Calculated minimum direct gaps of crystals that contain aluminium

The table below lists the minimum direct gaps of 16 crystals that contain aluminium, calculated with MS2 in VASP. The geometries come from an earlier relaxation with PBE. No calculation is involved in the mean atomic mass, which is obtained from the formula of each crystal.

| crystal | structure | minimum direct gap (eV) | mean atomic mass (u) |
|---|---|---|---|
| Sc4Al2InN7 | I4mm | 0.588 | 31.90 |
| Sc4Al2GaN7 | I4mm | 0.652 | 28.68 |
| Sc2AlGaN4 | P4/mmm | 0.848 | 30.33 |
| ScAlBi2O6 | P4/mmm | 1.135 | 58.59 |
| Al3GaB2P6 | Cm | 1.150 | 29.84 |
| AlInCdO4 | Imma | 1.528 | 45.46 |
| BaTiAl2O6 | R32 | 1.803 | 33.52 |
| AlSb | zinc blende | 2.024 | 74.37 |
| AlBP2 | R3m | 2.044 | 24.93 |
| HfAlN2F | P-6m2 | 2.076 | 50.50 |
| AlGaIn2O6 | P-6m2 | 2.155 | 42.23 |
| Al3Ga5N8 | P3m1 | 2.558 | 33.85 |
| GaAlN2 | P3m1 | 2.678 | 31.18 |
| Ca3Al2N4 | C2/c | 2.845 | 25.58 |
| LaScAl2O6 | P4/mmm | 2.860 | 33.38 |
| Al2GaN3 | Cm | 3.320 | 27.62 |

At 3.320 eV, Al2GaN3 has the largest minimum direct gap in the table, and Sc4Al2InN7, at 0.588 eV, has the smallest. Within this set, the mean atomic mass does not follow the minimum direct gap in any recognizable way.

A similar minimum direct gap, 1.135 eV for ScAlBi2O6 and 1.150 eV for Al3GaB2P6, does not imply a similar mean atomic mass here, since the values are 58.59 u and 29.84 u. For the 5 crystals that contain scandium, the mean minimum direct gap comes to 1.217 eV, whereas the other crystals average 2.198 eV.